**Calculated c-axis Drude plasma energy and basal-plane phonon-limited resistivity at 300 K for crystals of space group P4/mmm that contain tungsten**

The table lists the c-axis Drude plasma energy and basal-plane phonon-limited resistivity at 300 K of 14 crystals of space group P4/mmm that contain tungsten. All values were calculated with PBEsol in the unnamed code.

```
crystal,c-axis Drude plasma energy (eV),basal-plane phonon-limited resistivity at 300 K (μΩ cm)
Ta3Ru2W,3.033,49.03
Ta2RuW,4.051,12.36
TiW3,6.923,5.95
VWSi2Ge2,1.958,14.92
Rh2WMo,6.652,6.69
AlIr2W,5.841,6.58
AlCo2W,4.516,11.13
CuW,5.350,10.05
NbWGe4,2.665,14.80
VWSi4,2.593,12.72
TaW,6.175,8.14
TaWGe4,2.771,14.47
TaNbW2,8.254,4.66
NbW,6.168,5.72
```

The c-axis Drude plasma energy ranges from 1.958 eV for VWSi2Ge2 to 8.254 eV for TaNbW2. When the crystals are compared, a higher c-axis Drude plasma energy is usually matched by a lower basal-plane phonon-limited resistivity at 300 K. Against this tendency, the basal-plane phonon-limited resistivity at 300 K of Ta3Ru2W (49.03 μΩ cm) is higher than that of VWSi4 (12.72 μΩ cm), although Ta3Ru2W has a higher c-axis Drude plasma energy (3.033 eV against 2.593 eV). Averaged over the 3 crystals that contain germanium, the c-axis Drude plasma energy is 2.465 eV. Averaged over the others, it is 5.414 eV.